## Calculated volume per atom, density, formation energy and density of states near the Fermi level of crystals that contain silver

For 8 crystals that contain silver, the table lists the volume per atom, density, formation energy and density of states near the Fermi level as computed with PBE. I ran all calculations in VASP 6.6.1. Measured volumes are usually slightly smaller than those from PBE, so measured densities are usually slightly higher.

| crystal | structure | volume per atom (Å³) | density (g/cm³) | formation energy (eV/atom) | DOS within 0.2 eV of the Fermi level (states/eV per atom) |
|---|---|---|---|---|---|
| SrAg4As2 | R-3m | 21.45 | 7.40 | -0.3229 | 0.102 |
| CuAgH2O2 | P-4m2 | 10.37 | 5.48 | -0.4032 | 0.176 |
| Li2Ag5 | C2/m | 17.01 | 7.71 | -0.1133 | 0.294 |
| LiAgSn | P6_3/mmc | 20.27 | 6.38 | -0.2395 | 0.296 |
| CuAgSnBi | Pmm2 | 23.10 | 8.97 | 0.0594 | 0.423 |
| Ni3Ag2PdSn2 | Pm | 15.60 | 9.79 | -0.0770 | 0.594 |
| NiAg3 | Pnnm | 16.06 | 9.88 | 0.1734 | 0.601 |
| AgPtRu3 | R3m | 14.91 | 13.51 | 0.2241 | 1.127 |

At the upper end of the density of states near the Fermi level values lies AgPtRu3 with 1.127 states/eV per atom. At the lower end lies SrAg4As2 with 0.102 states/eV per atom. A higher formation energy mostly goes along with a higher density of states near the Fermi level in this set. An exception is found for SrAg4As2 and CuAgH2O2: the formation energy of SrAg4As2 is higher (-0.3229 eV/atom against -0.4032 eV/atom), yet its density of states near the Fermi level is lower (0.102 states/eV per atom against 0.176 states/eV per atom).